**Bulk modulus and mean nearest-neighbour distance of crystals that contain phosphorus**

This table covers 6 crystals that contain phosphorus. The columns give bulk modulus and mean nearest-neighbour distance, calculated with r2SCAN using VASP 6.6.1.

```
crystal,structure,bulk modulus (GPa),mean nearest-neighbour distance (Å)
Al3GaAs3P,R3m,78.9,2.422
In2AsP,P4/nmm,76.2,2.747
Ga4Sb3P,P-43m,61.2,2.510
In4SbAs2P,P-42m,54.1,2.637
In4Sb3P,P-4m2,48.2,2.748
KMg4As2P,P4/mmm,30.7,2.753
```

The largest mean nearest-neighbour distance belongs to KMg4As2P. The smallest belongs to Al3GaAs3P. Crystals with a higher bulk modulus mostly have a smaller mean nearest-neighbour distance. One exception involves In2AsP and Ga4Sb3P. Of the two, In2AsP has the higher bulk modulus, 76.2 GPa to 61.2 GPa. Its mean nearest-neighbour distance, at 2.747 Å, is larger than the 2.510 Å of Ga4Sb3P.